## Density of states near the Fermi level and Fermi velocity for crystals that contain copper

We calculated the density of states near the Fermi level and Fermi velocity of 10 crystals that contain copper. The method was PW91, and the program was VASP. The results are in the table. The crystal structures had been relaxed with PBEsol before these calculations. Unlike the other columns, the mean atomic mass was not computed. It was derived from the formula.

| crystal | structure | DOS within 0.2 eV of the Fermi level (states/eV per atom) | mean Fermi velocity (×10⁵ m/s) | mean atomic mass (u) |
|---|---|---|---|---|
| Cu3Au | Cu3Au type | 0.3 | 8.439 | 96.90 |
| Cu3Ir | Cmmm | 0.7 | 3.894 | 95.71 |
| In2CoCu | P-6m2 | 0.7 | 3.300 | 88.03 |
| ScHfCu2 | Pm | 0.7 | 2.261 | 87.63 |
| NiCuRu2 | Pmmm | 1.2 | 3.353 | 81.09 |
| Ga2Cu | antifluorite | 0.3 | 12.423 | 67.66 |
| ScZrCu2 | Pm | 0.8 | 1.968 | 65.82 |
| ZnCu | R-3m | 0.3 | 11.730 | 64.46 |
| CoCu3 | Cmmm | 0.7 | 3.499 | 62.39 |
| NiCu3 | Cmmm | 0.5 | 4.888 | 62.33 |

The highest Fermi velocity belonged to Ga2Cu. It came to 12.423 ×10⁵ m/s. The lowest belonged to ScZrCu2, at 1.968 ×10⁵ m/s. Fermi velocity and density of states near the Fermi level tended to move in opposite directions. A higher Fermi velocity usually came with a lower density of states near the Fermi level. The tendency failed for NiCuRu2 and ScHfCu2. NiCuRu2 had a higher Fermi velocity (3.353 ×10⁵ m/s against 2.261 ×10⁵ m/s). But its density of states near the Fermi level of 1.2 states/eV per atom was higher than the 0.7 states/eV per atom of ScHfCu2. By Fermi velocity, In2CoCu and NiCuRu2 were almost twins, with 3.300 ×10⁵ m/s and 3.353 ×10⁵ m/s. By density of states near the Fermi level they were not, with 0.7 states/eV per atom and 1.2 states/eV per atom.